Here are the band gaps of 16 crystals that contain oxygen, as obtained from mBJ calculations with VASP 6.6.1. All geometries come from an earlier relaxation with PBE+D3(BJ). The mean atomic mass column needs no calculation, since it is fixed by the formula.

```
crystal,band gap (eV),mean atomic mass (u)
CdPbO2 (P2_1/m),1.800,88
As2Te2O (R3m),0.000,84
CdSnO2 (P2_1/m),1.135,66
CdSnO2 (P4mm),1.371,66
ZnSnO2 (Imma),1.991,54
MgHfO3 (P4mm),4.668,50
MgSnO2 (P4mm),2.477,44
MgSnO2 (Imma),2.184,44
CdPO3 (R3),2.806,38
MgSnO3 (P4mm),3.070,38
ZnCdP2O6 (R3),3.144,34
MgZrO3 (P4mm),4.829,33
NiO2 (R-3m),2.151,30
MgTiO3 (P4mm),4.155,24
SiCO4 (Cmmm),3.545,17
AlHO2 (Cmc2_1),7.708,15
```

As2Te2O sits at the low end with a band gap of 0.000 eV, and AlHO2 at the high end with 7.708 eV. The mean atomic mass and the band gap tend to move in opposite directions in this table. MgHfO3 has a higher mean atomic mass than NiO2 (50 u vs. 30 u), yet the band gap of MgHfO3 is larger: 4.668 eV vs. 2.151 eV. Along MgTiO3 4.155 eV, MgZrO3 4.829 eV, MgHfO3 4.668 eV, with a single element swapped down the group, the band gap does not change steadily in either direction.